### The minimum direct gap and lattice parameter a of crystals of space group I4/mcm

Using VASP 6.6.1 with LAK, the minimum direct gap and lattice parameter a were calculated for 10 crystals of space group I4/mcm, and the results are gathered in the table. The mean atomic mass is not a calculated result but follows directly from the chemical formula.

```
crystal  minimum direct gap (eV)  a (Å)  mean atomic mass (u)
MgPbSe2                    0.595   7.73                    97
BaPbO3                     0.238   6.08                    79
SrPbO3                     0.474   5.91                    69
CaPbO3                     0.612   5.82                    59
KHBr2                      5.278   7.33                    50
BaBe2N2                    1.775   5.67                    37
KHCl2                      6.350   6.86                    28
SrBe2N2                    2.620   5.61                    27
KHF2                       7.856   5.55                    20
CaBe2N2                    3.265   5.54                    17
```

- The minimum direct gap spans from 0.238 eV for BaPbO3 up to 7.856 eV for KHF2.
- Looking down the table, the crystals with a higher mean atomic mass mostly show a smaller minimum direct gap.
- Not every crystal follows this pattern. Compare KHBr2 and SrBe2N2, whose mean atomic mass values are 50 u and 27 u, respectively. Although the mean atomic mass of KHBr2 is higher, its minimum direct gap (5.278 eV) is larger than that of SrBe2N2 (2.620 eV).
- The tendency fails for KHCl2 and CaBe2N2 too. Here KHCl2 is the one with the higher mean atomic mass, 28 u as opposed to 17 u, while its minimum direct gap is larger than that of CaBe2N2 (6.350 eV and 3.265 eV).
- The series CaPbO3 0.612 eV, SrPbO3 0.474 eV, BaPbO3 0.238 eV shows the minimum direct gap dropping steadily as one element moves down its group.